### Results for maximum atomic spin moments of crystals of space group P-6m2

The following table gives the calculated maximum atomic spin moments of 15 crystals of space group P-6m2. The calculations were carried out with PBEsol in VASP 6.6.1. The structures used here had previously been relaxed with PBE. The mean atomic mass is included for comparison. It is obtained from the formula rather than from the calculations.

| crystal | max. spin moment of an atom (μB) | mean atomic mass (u) |
|---|---|---|
| TiMoN2 | 0.46 | 43.0 |
| RuBC | 0.67 | 41.3 |
| Fe2BiP | 1.16 | 87.9 |
| MnAl9CdMo | 1.25 | 42.2 |
| MnZnAl9Mo | 1.54 | 38.3 |
| Mn6SnBi | 1.79 | 82.2 |
| V3Fe3Sn2 | 2.02 | 69.7 |
| MgMn6Ga3As3 | 2.19 | 60.6 |
| Cr3Fe3Sn2 | 2.21 | 70.1 |
| GaFe6Sn | 2.24 | 65.4 |
| Fe3W3Sn2 | 2.33 | 119.6 |
| Ti6CrAlC4 | 2.53 | 34.5 |
| Mn2SbAs | 3.01 | 76.6 |
| MnBC | 3.36 | 25.9 |
| Mn2BiSb | 3.39 | 110.2 |

The values of the maximum atomic spin moment extend from 0.46 μB, obtained for TiMoN2, up to 3.39 μB, obtained for Mn2BiSb. The maximum atomic spin moment and the mean atomic mass do not appear to be related in any clear way for the crystals listed here. When the 3 crystals that contain molybdenum are taken separately, their maximum atomic spin moments average 1.08 μB. The other crystals average 2.24 μB. Although MnBC and Mn2BiSb hardly differ in the maximum atomic spin moment, at 3.36 μB and 3.39 μB, a clear difference is seen in the mean atomic mass, at 25.9 u and 110.2 u.